The table lists the calculated volume per atom and density of 11 crystals that contain sodium, obtained at the MACE-MPA-0+D3(BJ) level with MACE 0.3.16. The column of mean atomic masses derived from the formulas, not from the calculations.

```
crystal,structure,mean atomic mass (u),volume per atom (Å³),density (g/cm³)
NaTaO3,Cmcm,50.39,11.931,7.01
NaAg2PS4,P-42c,49.74,22.161,3.73
K4NaAgCl6,Cmmm,41.66,27.581,2.51
NaSbO3,R-3,38.55,12.890,4.97
Na4SnO3,Cc,32.33,16.402,3.27
Na2ZnGeO4,C2/m,31.00,10.565,4.87
NaCl,P6_3/mmc,29.22,26.861,1.81
NaCoO2,Pmmn,28.48,10.330,4.58
NaCrF4,Cmmm,25.16,13.259,3.15
Na3VO4,I-42m,22.99,14.847,2.57
NaO,P-62m,19.49,12.742,2.54
```

The volume per atom ranged from 10.330 Å³ for NaCoO2 to 27.581 Å³ for K4NaAgCl6. Where the volume per atom was larger, the density was usually lower. The tendency did not hold for NaAg2PS4 and NaO. Although NaAg2PS4 had the larger volume per atom, 22.161 Å³ against 12.742 Å³, its density was higher (3.73 g/cm³ against 2.54 g/cm³). What made NaAg2PS4 denser than NaO was the mass of its atoms, 49.74 u on average compared with 19.49 u. Density is the mean atomic mass divided by the volume per atom, and the heavier atoms of NaAg2PS4 outweighed its larger volume per atom. Similar volumes per atom did not mean similar densities: NaSbO3 and NaO had 12.890 Å³ and 12.742 Å³, but 4.97 g/cm³ and 2.54 g/cm³. The mean volume per atom was 12.815 Å³ for the 7 crystals that contain oxygen and 22.465 Å³ for the remainder.